### Calculated elastic constant C13 and formation energy for crystals that contain tin

Below are 12 crystals that contain tin with their elastic constant C13 and formation energy. All values were calculated with PBE using GPAW.

| crystal | C13 (GPa) | formation energy (eV/atom) |
|---|---|---|
| Si3SnC4 (P3m1) | 57 | 0.1316 |
| Si2SnC3 (P3m1) | 59 | 0.2341 |
| Si5Sn (P3m1) | 33 | 0.1073 |
| TiGe2SnO6 (P4/mmm) | 104 | −1.4653 |
| Si2Ge3Sn (P3m1) | 27 | 0.0848 |
| SnPbTe2 (R-3m) | 28 | −0.3391 |
| Ag2SnAs2S6 (P-3) | 3 | −0.1649 |
| ScTaPd2Sn2 (R3m) | 77 | −0.5631 |
| ZnSnSb2 (I-42d) | 31 | −0.0643 |
| Ge2SnTeSe2 (P3m1) | 21 | −0.2376 |
| BeSnAs2 (R3m) | 28 | −0.1059 |
| Si6GeSn (R3m) | 34 | 0.0770 |

The data show no evident relation between the formation energy and the elastic constant C13.